Calculated formation energy, density and volume per atom for crystals of two elements

Formation energy, density and volume per atom of 13 crystals of two elements, from PET-OMat-S calculations in UPET. Mean atomic mass follows from the formula, not from the calculations.

| crystal | structure | formation energy (eV/atom) | density (g/cm³) | mean atomic mass (u) | volume per atom (Å³) |
|---|---|---|---|---|---|
| GaOs3 | Fm-3m | 0.4462 | 18.2 | 160.10 | 14.60 |
| MoC | zinc blende | 0.3969 | 7.0 | 53.98 | 12.82 |
| Cu7Rh | P-6m2 | 0.2271 | 8.5 | 68.47 | 13.40 |
| Ge2Pb | P-6m2 | 0.2155 | 6.5 | 117.49 | 30.17 |
| GeSn | I-4m2 | 0.1625 | 6.7 | 95.67 | 23.77 |
| Si3Sn | P3m1 | 0.1501 | 3.5 | 50.74 | 23.93 |
| NiAu3 | Cu3Au type | 0.0666 | 16.7 | 162.40 | 16.16 |
| SiGe3 | P6_3mc | 0.0187 | 4.5 | 61.49 | 22.86 |
| FeCo3 | Cu3Au type | 0.0088 | 8.7 | 58.16 | 11.06 |
| TiCd | P4/nmm | −0.0721 | 6.9 | 80.14 | 19.35 |
| GaAu | Cmmm | −0.1198 | 11.6 | 133.35 | 19.08 |
| Ti2Ge | P-62m | −0.6218 | 5.7 | 56.12 | 16.42 |
| Nb5Si3 | I4/mcm | −0.6697 | 7.0 | 68.60 | 16.30 |

On the whole, the larger the volume per atom, the lower the density. An exception is GaAu: its volume per atom is larger than that of MoC (19.08 Å³ against 12.82 Å³), yet its density is higher (11.6 g/cm³ against 7.0 g/cm³).

Heavier atoms on average (133.35 u for GaAu, 53.98 u for MoC) make GaAu the denser crystal, even with more volume per atom. Volume per atom is largest for Ge2Pb (30.17 Å³) and smallest for FeCo3 (11.06 Å³). For NiAu3 and Ti2Ge, volume per atom is nearly equal at 16.16 Å³ and 16.42 Å³, yet density is 16.7 g/cm³ and 5.7 g/cm³. For the 4 crystals that contain germanium, the mean volume per atom is 23.30 Å³, compared with 16.30 Å³ for the rest.